Crystals of space group Pmn2_1 that contain oxygen and their calculated band gaps

The table below contains 12 crystals of space group Pmn2_1 that contain oxygen, together with their band gaps as calculated in VASP 6.6.1 with r2SCAN. Before these calculations, the structures were relaxed with PBEsol. The mean atomic mass follows from the chemical formula alone and is not a result of the calculations.

```
crystal  band gap (eV)  mean atomic mass (u)
Li3PO4            6.75                    14
TaSeO             0.00                    92
TaTeO             0.00                   108
HfTiO4            3.91                    48
VTeO              0.00                    65
TiGeO4            2.07                    31
OsSnO             0.57                   108
InHO2             2.66                    37
ScNbO4            2.90                    34
ZrTiO4            3.83                    34
CdSeO4            2.76                    43
SnSiO4            2.73                    35
```

The mean atomic mass broadly runs against the band gap: where the band gap is larger, the mean atomic mass is mostly lower. One exception concerns HfTiO4 and TiGeO4. The band gap is larger for HfTiO4 (3.91 eV) than for TiGeO4 (2.07 eV), while the mean atomic mass of HfTiO4, at 48 u, is higher than that of TiGeO4, at 31 u.